Computed gap between filled and empty levels, substitution energy and change in volume per atom for point defects in crystals that contain fluorine

For 7 point defects in crystals that contain fluorine, we calculate the gap between filled and empty levels, substitution energy and change in volume per atom with r2SCAN, running the calculations in GPAW, and collect the results in the table below.

| crystal | crystal structure | defect | gap between filled and empty levels (eV) | substitution energy (eV) | change in volume (%) |
|---|---|---|---|---|---|
| K2SiF6 | Fm-3m | Rb-doped, cell of 36 atoms | 8.54 | 0.013 | 1.739 |
| KHF2 | I4/mcm | Rb-doped, cell of 32 atoms | 7.97 | 0.090 | 2.281 |
| KMgF3 | cubic perovskite | Cs-doped, cell of 35 atoms | 8.29 | 0.733 | 2.594 |
| NaBiF4 | R-3m | Zn-doped, cell of 24 atoms | 0.00 | 2.125 | -6.030 |
| Al2GaF9 | Cmmm | Cl-doped, cell of 24 atoms | 5.06 | 3.941 | 4.298 |
| AlF3 | R-3c | Si-doped, cell of 32 atoms | 0.91 | 6.694 | 1.630 |
| CaF2 | fluorite | Te-doped, cell of 24 atoms | 1.75 | 10.161 | 5.279 |

- Where the substitution energy is higher, the gap between filled and empty levels tends to be smaller.
- With a substitution energy of 10.161 eV, Te-doped CaF2 outranks Zn-doped NaBiF4 at 2.125 eV. Its gap between filled and empty levels, however, comes out larger: 1.75 eV for Te-doped CaF2 against 0.00 eV for Zn-doped NaBiF4.
- Te-doped CaF2 has the highest substitution energy in the table, 10.161 eV, while Rb-doped K2SiF6 has the lowest, 0.013 eV.

These are neutral defects, with energies given for atoms exchanged with the pure elements.